Data: volume per atom and bulk modulus of crystals of space group Cmmm

For each of 10 crystals of space group Cmmm, the table gives volume per atom and bulk modulus. These are SevenNet-l3i5 results obtained with SevenNet. These calculations do not show whether all of these crystals can be made. Some exist only on paper.

\begin{tabular}{lrr}
\hline
crystal & volume per atom (Å³) & bulk modulus (GPa) \\
\hline
Pb4TeSe3 & 31.38 & 43.1 \\
Sn4TeSe3 & 28.93 & 45.1 \\
Ge4TeSe3 & 23.93 & 53.2 \\
SrLi2TaNbO7 & 12.33 & 108.8 \\
TaBiN2Cl2 & 18.84 & 110.3 \\
NbAsO4 & 12.40 & 138.8 \\
ZrTiN & 14.36 & 185.4 \\
IrWO4 & 11.64 & 204.5 \\
ScAlGaN3 & 10.08 & 214.6 \\
TaIrO4 & 11.46 & 274.2 \\
\hline
\end{tabular}

- Volume per atom ranges from 10.08 Å³ for ScAlGaN3 to 31.38 Å³ for Pb4TeSe3.
- The table shows a tendency toward a lower bulk modulus in crystals with a larger volume per atom.
- ZrTiN and SrLi2TaNbO7 depart from this. The volume per atom of ZrTiN is larger (14.36 Å³ against 12.33 Å³), but its bulk modulus is higher (185.4 GPa against 108.8 GPa).